A table of band gap and density for crystals that contain antimony

We report the band gap and density of 12 crystals that contain antimony, calculated at the r2SCAN level with the unnamed code.

```
crystal	structure	band gap (eV)	density (g/cm³)
Ga3In3Sb2As2P2	Pmn2_1	0.2	5.25
BaSrCa2Sb2O	I4mm	1.0	4.58
ZnCdSb4	F222	0.2	6.15
B5SbAs3P	R3m	0.6	5.07
Al3Ga2InSb6	P3m1	0.3	4.89
Pt4Bi3Sb5	R3	0.0	11.62
GaSb3N4	P-43m	0.0	6.14
AlGaSbN	P222_1	0.0	5.27
AlGa2In3Sb6	C222	0.3	5.37
CaMn2Sb2	P-3m1	0.4	4.95
In3TlBi3Sb	Amm2	0.0	8.68
In2Ag2SnSb	P-4m2	0.0	7.56
```

The density and the band gap broadly move in opposite directions: where the density is higher, the band gap is mostly smaller. The trend does not hold for ZnCdSb4 and AlGaSbN. Although ZnCdSb4 has the higher density (6.15 g/cm³ versus 5.27 g/cm³), its band gap of 0.2 eV is larger than the 0.0 eV of AlGaSbN. The density ranges from 4.58 g/cm³ for BaSrCa2Sb2O to 11.62 g/cm³ for Pt4Bi3Sb5.